Crystals of space group I-4m2 that contain germanium: minimum optical phonon frequency and formation energy

We calculated the minimum optical phonon frequency and formation energy of 7 crystals of space group I-4m2 that contain germanium with PBEsol, using CP2K. The results are shown in the table below. The column with the mean atomic mass is different from the others, because it depends only on the formula and not on any calculation.

| crystal | min. optical phonon at Γ (cm⁻¹) | mean atomic mass (u) | formation energy (eV/atom) |
|---|---|---|---|
| SiGe | 77.0 | 50.36 | 0.26 |
| SiGe9 | 59.0 | 68.18 | 0.01 |
| GeBiSbS4 | −118.7 | 75.94 | −0.24 |
| GeSn | 37.3 | 95.67 | 0.09 |
| GeBiSbSe4 | −84.2 | 102.75 | −0.18 |
| GeBiSbTe4 | −74.4 | 130.54 | −0.01 |
| GeBi2Te4 | −92.0 | 143.00 | −0.08 |

In this table, a higher formation energy mostly comes with a higher minimum optical phonon frequency. We should read this as a tendency, since not every pair of crystals follows it. GeSn does not follow this pattern. Its formation energy of 0.09 eV/atom is higher than the 0.01 eV/atom of SiGe9, yet its minimum optical phonon frequency, 37.3 cm⁻¹, is lower than that of SiGe9 (59.0 cm⁻¹).

When you read the table, look out for negative numbers. They stand for imaginary frequencies, and an imaginary frequency means the structure is not stable as it is. Calculations like these cannot show whether all of the crystals can be made, and some of them have so far existed only on paper.